Comparing films that contain sulfur by surface energy and mean nearest-neighbour distance

Here are 12 films that contain sulfur with their surface energy and mean nearest-neighbour distance. Every value comes from a MACE-MPA-0 calculation run in MACE 0.3.16.

| crystal | crystal structure | film | surface energy (J/m²) | mean nearest-neighbour distance (Å) |
|---|---|---|---|---|
| ZrSO(001) | P2_13 | 8.6 Å | 1.372 | 2.18 |
| GaMo4S8(001) | F-43m | 14.5 Å | 0.552 | 2.33 |
| KBiS2(11-20) | R-3m | 6.2 Å | 0.486 | 2.89 |
| MgCdSeS(11-20) | P3m1 | 6.3 Å | 0.388 | 2.48 |
| Cd5SeS4(100) | Imm2 | 6.2 Å | 0.354 | 2.53 |
| MgZn3Se2S2(11-20) | P3m1 | 6.0 Å | 0.350 | 2.37 |
| Pb3Te2S(100) | I4/mmm | 6.7 Å | 0.338 | 3.02 |
| MgHgS2(010) | Cm | 8.2 Å | 0.320 | 2.45 |
| Lu2S3(0001) | R-3c | 9.0 Å | 0.315 | 2.62 |
| Pb6Se5S(010) | C2/m | 19.7 Å | 0.278 | 2.97 |
| GaInS3(010) | Cm | 3.8 Å | 0.267 | 2.26 |
| LiPS3(110) | C2/m | 16.9 Å | 0.031 | 2.13 |

There is no clear trend linking surface energy and mean nearest-neighbour distance among these crystals.